Defect formation energy, maximum shift of a host atom and outward shift of the neighbours of point defects in crystals that contain aluminium

This table contains calculated values of defect formation energy, maximum shift of a host atom and outward shift of the neighbours for 10 point defects in crystals that contain aluminium. The calculations used SevenNet-l3i5+D3(BJ) and were carried out in SevenNet.

```
crystal    crystal structure                                                                   defect  defect formation energy (eV)  max. shift of a host atom (Å)  mean outward shift of neighbours (Å)
AlInO3                   R3c                                             Al vacancy, cell of 39 atoms                         11.67                           0.22                                  0.13
GaAlN2                  P3m1                               Ga vacancy (site 1 of 2), cell of 31 atoms                          7.63                           0.20                                  0.18
AlGa2As3                Imm2                                             Al vacancy, cell of 29 atoms                          2.40                           0.32                                 -0.31
AlInCu2O4              P-3m1                                             Cu vacancy, cell of 31 atoms                          0.96                           0.11                                  0.05
Al3SbAs2                P3m1                               Al vacancy (site 3 of 6), cell of 35 atoms                          2.72                           0.32                                 -0.25
Al5GaN6                 P31m                                N vacancy (site 3 of 3), cell of 35 atoms                          5.76                           0.40                                 -0.11
LaYAl2O6                 R32                                             Al vacancy, cell of 39 atoms                         11.62                           0.56                                  0.12
AlGaSbP                   Cm  Sb vacancy, −1.5% biaxial strain in the (10-10) plane, cell of 35 atoms                          1.60                           0.66                                 -0.43
Al2AsP                 P-4m2                                      Al-on-As antisite, cell of 32 atoms                          3.22                           0.11                                  0.10
AlGaAg2S4                I-4                                              S vacancy, cell of 31 atoms                          2.68                           1.14                                 -0.69
```

The data show a tendency for a higher defect formation energy to go with a larger outward shift of the neighbours. The S vacancy in AlGaAg2S4 and the Cu vacancy in AlInCu2O4 deviate from this tendency. The S vacancy in AlGaAg2S4 has the higher defect formation energy of the two (2.68 eV against 0.96 eV), yet its outward shift of the neighbours is smaller than that of the Cu vacancy in AlInCu2O4 (-0.69 Å against 0.05 Å). All defects are treated as neutral, with energies given for exchange of atoms with the pure elements.